# Results for crystals that contain strontium: maximum zone-centre phonon frequency without LO shift, volume per atom and elastic constant C12

The values below are maximum zone-centre phonon frequency without LO shift, volume per atom and elastic constant C12 of 10 crystals that contain strontium, computed with PET-OMat-S as implemented in UPET 0.3.1.

| crystal | structure | max. phonon at Γ, no LO shift (cm⁻¹) | volume per atom (Å³) | C12 (GPa) |
|---|---|---|---|---|
| SrLi4 | P6_3/mmc | 370.2 | 27.30 | 8.7 |
| SrRu2SnO6 | Fm-3m | 654.0 | 12.49 | 120.3 |
| Sr2VMnO6 | P4/mmm | 617.4 | 12.03 | 89.3 |
| SrNiCuAs2 | I-4m2 | 213.6 | 18.33 | 32.1 |
| Sr3Tc2O8 | R-3m | 811.9 | 15.58 | 53.6 |
| SrIn2Si2 | P4mm | 283.7 | 30.51 | 27.2 |
| Sr2NbAlO6 | P4/mmm | 753.0 | 12.46 | 86.8 |
| SrCo2 | cubic Laves | 174.2 | 17.31 | 58.3 |
| Sr4Sn3 | I-43d | 118.0 | 36.93 | 15.0 |
| SrLi2Si2 | I4/mmm | 431.4 | 21.35 | 29.0 |

Where the volume per atom is larger, the elastic constant C12 is usually lower. Compare SrRu2SnO6 and Sr2VMnO6: the volume per atom is 12.49 Å³ for SrRu2SnO6 and 12.03 Å³ for Sr2VMnO6, yet the elastic constant C12 of SrRu2SnO6, 120.3 GPa, is higher than that of Sr2VMnO6, 89.3 GPa. The highest elastic constant C12 in the table belongs to SrRu2SnO6 (120.3 GPa), the lowest to SrLi4 (8.7 GPa).